Maximum zone-centre phonon frequency without LO shift and lattice parameter a of crystals with the rutile structure

Below are 10 crystals with the rutile structure. For each, maximum zone-centre phonon frequency without LO shift and lattice parameter a were computed with PET-OMAD-S in UPET.

```
crystal  max. phonon at Γ, no LO shift (cm⁻¹)   a (Å)
BeH2                                  1704.77  3.8102
GeO2                                   809.62  4.4266
OsO2                                   727.93  4.4520
RuO2                                   710.96  4.4627
IrO2                                   773.84  4.4748
TiO2                                   782.60  4.5905
WO2                                    733.82  4.9628
RhS2                                   447.53  5.2516
CaBr2                                  205.20  6.7297
SnBr2                                  141.49  6.9975
```

Where the maximum zone-centre phonon frequency without LO shift is higher, the lattice parameter a is mostly smaller. One exception is TiO2. Its maximum zone-centre phonon frequency without LO shift is higher than that of OsO2, 782.60 cm⁻¹ against 727.93 cm⁻¹. Yet its lattice parameter a is larger, 4.5905 Å against 4.4520 Å. The lattice parameter a ranges from 3.8102 Å for BeH2 to 6.9975 Å for SnBr2.